Crystals of space group Ima2 and their band gap on the k-point mesh and net spin moment per atom

This table covers band gap on the k-point mesh and net spin moment per atom for 10 crystals of space group Ima2. The numbers come from calculations. They were run in VASP 6.6.1 with r2SCAN. A separate method was used for the structures. They were relaxed with PBE+U first. A gap below 0.1 eV counts as zero. The mean atomic mass is known from the formula alone. The calculations do not produce it.

| crystal | mean atomic mass (u) | gap on the k-point mesh (eV) | net moment per atom (μB) |
|---|---|---|---|
| Na2ZnCoF7 | 28 | 1.0 | 0.00 |
| Mg2MnGaO5 | 28 | 0.6 | 0.00 |
| MgV2CdO7 | 32 | 1.6 | 0.00 |
| Sr2ScFeO5 | 40 | 2.4 | 0.00 |
| CrAlCd2O5 | 43 | 0.3 | 0.33 |
| RbVReO6 | 47 | 0.4 | 0.11 |
| Cd2FeNiO5 | 47 | 0.0 | 0.43 |
| Ni2SnPbO7 | 50 | 0.0 | 0.18 |
| MgCrTl2F7 | 56 | 2.7 | 0.27 |
| VZnTl2F7 | 60 | 1.0 | 0.18 |

The net spin moment per atom and the mean atomic mass tend to rise together. A larger net spin moment per atom usually comes with a higher mean atomic mass. Some crystals may not follow. Not every pair fits. Cd2FeNiO5 has the larger net spin moment per atom, 0.43 μB compared with 0.18 μB for VZnTl2F7. Its mean atomic mass, 47 u, is lower than the 60 u of VZnTl2F7. 3 of the crystals contain cadmium. Their mean net spin moment per atom is 0.25 μB. For the others it is 0.11 μB.